# Maximum shift of a host atom and defect formation energy of point defects in crystals that contain oxygen

The table lists the maximum shift of a host atom and defect formation energy of 10 point defects in crystals that contain oxygen, calculated with PBE in the unnamed code.

```
crystal,crystal structure,defect,max. shift of a host atom (Å),defect formation energy (eV)
WO3,P4/nmm,"O vacancy (next to 1 W), cell of 31 atoms",0.445,0.97
Cu2O,Pn-3m,"O interstitial, cell of 25 atoms",0.383,1.38
LaYAl2O6,Imm2,"Y-on-La antisite, cell of 60 atoms",0.121,-0.03
La2O3,P-3m1,"La interstitial, cell of 31 atoms",0.311,13.64
In2CuO4,spinel,"In interstitial, cell of 29 atoms",0.932,-1.62
Ba2PdO3,Immm,"O interstitial, cell of 31 atoms",0.243,-0.10
In4AsPO10,P1,"In vacancy (site 4 of 4), cell of 31 atoms",1.123,4.74
Zr2HfSiO8,Cmmm,"Hf vacancy, cell of 47 atoms",0.314,14.24
LiTaO3,R3c,"O vacancy, cell of 39 atoms",0.117,6.38
V2AlO4,I4_1/amd,"Al-on-V antisite, cell of 28 atoms",0.143,-1.39
```

The lowest defect formation energy belongs to the In interstitial in In2CuO4 (−1.62 eV), the highest defect formation energy to the Hf vacancy in Zr2HfSiO8 (14.24 eV). We find no clear pattern between the defect formation energy and the maximum shift of a host atom in these crystals. Neutral defects are considered throughout, and the energies use the pure elements as the reservoir for exchanged atoms.